r2SCAN calculations in GPAW 26.7.0 give the net spin moments per atom shown below for 20 crystals that contain rhodium. The column of mean atomic mass needs no calculation, since the formula fixes it.

| crystal | net moment per atom (μB) | mean atomic mass (u) |
|---|---|---|
| FeRh (CsCl type) | 2.20 | 79 |
| MnRh (CsCl type) | 2.09 | 79 |
| Co3RhRu (Cm) | 1.58 | 76 |
| Co2NiRhRu (Cm) | 1.18 | 76 |
| CoNi2RhRu (Cm) | 1.07 | 76 |
| CoCuRhIr (P3m1) | 0.82 | 104 |
| NiPt2Rh (P3m1) | 0.73 | 138 |
| Co5RhMo2 (Amm2) | 0.49 | 74 |
| VRh2Sn (I4/mmm) | 0.47 | 94 |
| CrRh3 (Cu3Au type) | 0.44 | 90 |
| CaRhO3 (Cmcm) | 0.20 | 38 |
| Ca4RhIrO8 (C2/m) | 0.14 | 42 |
| Ca2RhO4 (Cmce) | 0.14 | 35 |
| CuRh2O4 (spinel) | 0.14 | 48 |
| Al4CoPtRh2 (P4/mmm) | 0.11 | 71 |
| Ca2PtRhO6 (C2/m) | 0.10 | 47 |
| Al2CoRh (P4/mmm) | 0.09 | 54 |
| CoRh2O4 (spinel) | 0.00 | 47 |
| MnRh2O4 (spinel) | 0.00 | 46 |
| NiRh2O4 (spinel) | 0.00 | 47 |

Crystals whose net spin moment per atom is larger tend to have a higher mean atomic mass as well. One case against the tendency is CaRhO3 versus Al2CoRh: net spin moment per atom 0.20 μB against 0.09 μB, but mean atomic mass 38 u against 54 u, so the mean atomic mass of CaRhO3 is lower. Averaged over the 8 crystals that contain oxygen, the net spin moment per atom is 0.09 μB. For the rest it is 0.94 μB. Some of these crystals exist only on paper, and calculations of this kind do not show which can be made.